The table lists the volume per atom and density of 14 crystals that contain gold, calculated with r2SCAN+rVV10 in the unnamed code.

```
crystal       structure  volume per atom (Å³)  density (g/cm³)
HfAu3              R-3m                 18.07           17.677
Au3Pd        Cu3Au type                 16.55           17.488
LiAu8            I4/mmm                 16.73           17.453
AuPd             P4/mmm                 15.90           15.843
AuPdSb           P4/nmm                 20.73           11.350
NiAu5Sn6            R-3                 21.51           11.296
Lu3ScAu4Sn4       P-43m                 23.31           10.879
LuScAu2Sn2        P-4m2                 22.96           10.260
NiAuSn6Bi2           C2                 24.84            9.265
CuAuSn6Bi2           C2                 25.41            9.087
ScAuO2         P6_3/mmc                 13.65            8.332
LiAuSb           P4/nmm                 22.01            8.188
NaAuSe           P4/nmm                 20.88            7.924
NiAuF6               P3                 12.05            6.365
```

Volume per atom: maximum 25.41 Å³ (CuAuSn6Bi2), minimum 12.05 Å³ (NiAuF6). There is no clear relation between the density and the volume per atom of these crystals. To obtain the density in g/cm³, divide the mean atomic mass (in u) by the volume per atom (in Å³) and multiply by 1.6605. Similar density, different volume per atom: ScAuO2 has 8.332 g/cm³ and 13.65 Å³, LiAuSb has 8.188 g/cm³ and 22.01 Å³. For the 5 crystals that contain tin, the volume per atom averages 23.61 Å³. For the remaining crystals it averages 17.40 Å³.